**A table of density of states near the Fermi level and bulk modulus for crystals that contain scandium**

Here we look at 9 crystals that contain scandium. For each one, the table gives the density of states near the Fermi level and bulk modulus as calculated with LDA using Quantum ESPRESSO.

```
crystal                DOS within 0.2 eV of the Fermi level (states/eV per atom)  bulk modulus (GPa)
Sc3AlPb (Pm-3m)                                                              0.4               54.13
ScCd (CsCl type)                                                             1.1               86.27
ScCuSn (half-Heusler)                                                        0.2              105.61
ScCu (CsCl type)                                                             0.7              108.82
ScAu (CsCl type)                                                             0.8              127.74
ScGaPd2 (Heusler)                                                            0.5              161.62
ScGaNi2 (Heusler)                                                            0.6              163.41
ScPt2 (cubic Laves)                                                          0.8              218.14
ScN (rock salt)                                                              0.0              229.11
```

A quick scan shows that the density of states near the Fermi level ranges from 0.0 states/eV per atom for ScN up to 1.1 states/eV per atom for ScCd. Comparing bulk modulus and density of states near the Fermi level in this table, no clear relation between the two appears.